# Table of density, lattice parameter a, formation energy and Fermi velocity for a set of crystals of the CsCl type

For this screening we calculated the density, lattice parameter a, formation energy and Fermi velocity of 8 crystals of the CsCl type using LDA as implemented in GPAW, and the results are collected in the table.

```
crystal	density (g/cm³)	a (Å)	formation energy (eV/atom)	mean Fermi velocity (×10⁵ m/s)
AlRu	8.23	2.956	-0.62	5.7
NbMo	9.86	3.168	-0.13	8.7
YHg	10.07	3.628	-0.65	3.5
FeRu	10.86	2.884	0.24	4.3
YIr	12.39	3.353	-0.78	4.7
FePt	15.74	2.980	0.06	3.0
LiZn	4.54	2.980	-0.13	11.1
LiAg	6.67	3.055	-0.20	10.1
```

The lattice parameter a spans from 2.884 Å for FeRu up to 3.628 Å for YHg. There is a general tendency for a larger lattice parameter a to come with a lower formation energy, with some exceptions. An exception to this trend shows up with NbMo and AlRu. Although NbMo has the larger lattice parameter a of the two (3.168 Å against 2.956 Å), its formation energy is higher, at -0.13 eV/atom against -0.62 eV/atom.